For 11 crystals that contain hafnium, the formation energy and density of states near the Fermi level were calculated with r2SCAN using GPAW 26.7.0, and the results are given in the table.

| crystal | formation energy (eV/atom) | DOS within 0.2 eV of the Fermi level (states/eV per atom) |
|---|---|---|
| SrCaHfNbO6 (F-43m) | -3.2578 | 0.23 |
| ZrHf2CN2 (I4mm) | -1.7030 | 0.24 |
| HfTi2CN2 (Immm) | -1.6384 | 0.32 |
| Hf3Ti3C4 (P3m1) | -0.8210 | 0.37 |
| HfTaN (P4/nmm) | -0.8029 | 0.42 |
| HfTi3Al2C2 (P3m1) | -0.7853 | 0.33 |
| HfMo3N4 (P2/m) | -0.7466 | 0.43 |
| HfWTe2Se2 (P2/m) | -0.5989 | 0.55 |
| HfTa3Si2Ge2 (Pm) | -0.3789 | 0.50 |
| HfTiW2Si4 (Pm) | -0.3393 | 0.57 |
| HfWMoC2 (R3m) | -0.2520 | 0.63 |

- A broad positive relation between density of states near the Fermi level and formation energy is seen: the crystals with a higher density of states near the Fermi level mostly show a higher formation energy.
- One deviation is seen for Hf3Ti3C4 compared with HfTi3Al2C2: the density of states near the Fermi level is higher for Hf3Ti3C4 (0.37 states/eV per atom) than for HfTi3Al2C2 (0.33 states/eV per atom), whereas the formation energy of Hf3Ti3C4 (-0.8210 eV/atom) is lower than that of HfTi3Al2C2 (-0.7853 eV/atom).
- Values of the density of states near the Fermi level range from 0.23 states/eV per atom for SrCaHfNbO6 to 0.63 states/eV per atom for HfWMoC2.